Below are 16 crystals that contain gallium. Their formation energy and mean nearest-neighbour distance come from HSE06 calculations carried out in VASP. The mean atomic mass is not a result of the calculations. It follows from the formula.

| crystal | structure | formation energy (eV/atom) | mean atomic mass (u) | mean nearest-neighbour distance (Å) |
|---|---|---|---|---|
| GaInAsP | I-4m2 | −0.381 | 73 | 2.470 |
| AlGa3Te2S4 | Cm | −0.757 | 62 | 2.345 |
| AlGaAg2S4 | I-4 | −0.759 | 55 | 2.341 |
| GaCuTe2 | I-42d | −0.428 | 97 | 2.606 |
| LiGaS2 | I-42d | −1.144 | 35 | 2.320 |
| Li2Ga2TeO3 | C2 | −1.671 | 41 | 1.950 |
| Sc3AlGa4As8 | Pm | −0.654 | 65 | 2.493 |
| Sc2GaInN4 | P4mm | −0.975 | 41 | 2.159 |
| Ga2CdPbAs4 | I-42m | −0.230 | 95 | 2.530 |
| GaCd2AuS4 | I-42m | −0.593 | 77 | 2.386 |
| Ga4CdSb4Se | R3m | −0.343 | 96 | 2.617 |
| LaGaO3 | R-3c | −2.848 | 51 | 2.064 |
| ScAlGa4In2As8 | Pm | −0.496 | 74 | 2.489 |
| CaGaAsO | P6_3mc | −1.724 | 50 | 2.129 |
| AlGaAg2S4 | P222_1 | −0.760 | 55 | 2.344 |
| AlGaTeS2 | Imm2 | −0.838 | 58 | 2.344 |

Comparing any two crystals, the one with the larger mean nearest-neighbour distance usually has the higher formation energy too. For Sc3AlGa4As8 and GaInAsP, the mean nearest-neighbour distance is 2.493 Å and 2.470 Å, and the formation energy is −0.654 eV/atom and −0.381 eV/atom. Here the crystal with the larger mean nearest-neighbour distance has the lower formation energy, against the tendency.